For 7 crystals that contain germanium, the table reports the band gaps as calculated with LDA in Quantum ESPRESSO. A separate method, PBE+D3(BJ), supplies the relaxed crystal structures used here. The calculations do not produce the mean atomic mass. The formula alone determines it.

```
crystal	structure	band gap (eV)	mean atomic mass (u)
MgGeO3	P4mm	1.24	29.0
ZrHfGe2O8	Pmm2	0.99	45.2
GeSnS4	P2/m	0.66	53.3
GeSeS	Ima2	0.94	61.2
Ge4Te3S5	Pm	0.00	69.5
HgGeN2	P-6m2	0.00	75.3
GeSnSe4	P-3m1	0.00	84.5
```

In most pairs of crystals, the one with the larger band gap has the lower mean atomic mass. Compared with GeSnS4, GeSeS has a larger band gap (0.94 eV against 0.66 eV) and still a mean atomic mass that is higher (61.2 u against 53.3 u).